This table collects maximum zone-centre phonon frequency without LO shift and lattice parameter a for 12 crystals with the half-Heusler structure that contain silicon, each calculated with PBEsol in GPAW.

```
crystal,"max. phonon at Γ, no LO shift (cm⁻¹)",a (Å)
HfPdSi,271.21,6.0123
CoNiSi,337.23,5.3062
NiRuSi,294.97,5.4588
VPtSi,291.23,5.7698
VMoSi,286.42,5.8219
NbPtSi,247.46,5.9454
HfWSi,234.15,6.1317
IrMoSi,297.15,5.8029
CoMoSi,333.99,5.4969
NiMoSi,299.97,5.5446
VNiSi,337.66,5.4310
VWSi,288.44,5.8536
```

The lattice parameter a is largest for HfWSi and smallest for CoNiSi, at 6.1317 Å and 5.3062 Å respectively. As a rule, the entries with a higher maximum zone-centre phonon frequency without LO shift are those with a smaller lattice parameter a. Compare NiMoSi with NiRuSi. NiMoSi has the higher maximum zone-centre phonon frequency without LO shift, 299.97 cm⁻¹ against 294.97 cm⁻¹, and still its lattice parameter a of 5.5446 Å is larger than the 5.4588 Å of NiRuSi. A mean lattice parameter a of 5.4352 Å holds for the 4 crystals that contain nickel, against 5.8543 Å for the rest.